### Table of Fermi velocity, mean nearest-neighbour distance and density of states near the Fermi level for crystals that contain tantalum

This table lists Fermi velocity, mean nearest-neighbour distance and density of states near the Fermi level for 8 crystals that contain tantalum. All values were calculated with optB88-vdW in CP2K 2026.2.

| crystal | structure | mean Fermi velocity (×10⁵ m/s) | mean nearest-neighbour distance (Å) | DOS within 0.2 eV of the Fermi level (states/eV per atom) |
|---|---|---|---|---|
| TaB | rock salt | 6.041 | 2.297 | 0.185 |
| HfTaC2 | R-3m | 7.498 | 2.255 | 0.278 |
| TaB2 | P6/mmm | 8.471 | 2.002 | 0.354 |
| TaS2 | CdI2 type | 5.141 | 2.480 | 0.518 |
| TaPd2 | Immm | 5.130 | 2.793 | 0.598 |
| ZrTaN2 | P3m1 | 2.842 | 2.027 | 0.734 |
| TaGe | zinc blende | 3.797 | 2.537 | 0.823 |
| TaNbMo | P3m1 | 4.951 | 2.785 | 0.924 |

A higher Fermi velocity tends to go with a lower density of states near the Fermi level. TaB2 and TaB are one exception to this. The Fermi velocity of TaB2 is higher (8.471 ×10⁵ m/s against 6.041 ×10⁵ m/s). Its density of states near the Fermi level is higher (0.354 states/eV per atom against 0.185 states/eV per atom).

TaNbMo and ZrTaN2 likewise break the pattern. The Fermi velocity is higher for TaNbMo (4.951 ×10⁵ m/s) than for ZrTaN2 (2.842 ×10⁵ m/s). The density of states near the Fermi level of TaNbMo (0.924 states/eV per atom) is still higher than that of ZrTaN2 (0.734 states/eV per atom). The Fermi velocity ranges from 2.842 ×10⁵ m/s for ZrTaN2 to 8.471 ×10⁵ m/s for TaB2.